**Table of band gaps for crystals of space group Cm**

In VASP, we ran r2SCAN+D3(BJ) calculations on 9 crystals of space group Cm. The table holds the resulting band gaps. Before these calculations, the structures had been relaxed with another method, PBE. The column with the mean atomic mass was not calculated in the simulations but taken from the formula of each crystal. Whether all of these crystals can be made is not something these calculations can show. Some exist only as computed structures.

```
crystal         band gap (eV)  mean atomic mass (u)
BaSrBi2Sb2              0.000                 147.7
BaCaBi2Sb2              0.000                 139.8
BaMgBi2Sb2              0.000                 137.2
Al3Ga3Bi2Sb3As          0.274                  95.7
AlGaIn2N4               1.118                  47.8
Al2Ga3SbN6              0.459                  39.1
Al3AsP2                 1.768                  36.3
Al3Ga5N8                3.026                  33.9
Al7InP4N4               0.744                  30.2
```

Averaged over the 5 crystals that contain antimony, the band gap comes to 0.147 eV. The other crystals average 1.664 eV. If you compare the band gap and the mean atomic mass column, you will see that a larger band gap mostly goes with a lower mean atomic mass. Al3AsP2 and Al7InP4N4 go against this tendency. The band gap is 1.768 eV for Al3AsP2 and 0.744 eV for Al7InP4N4, so it is larger for Al3AsP2, but the mean atomic mass of Al3AsP2 is higher: 36.3 u compared with 30.2 u.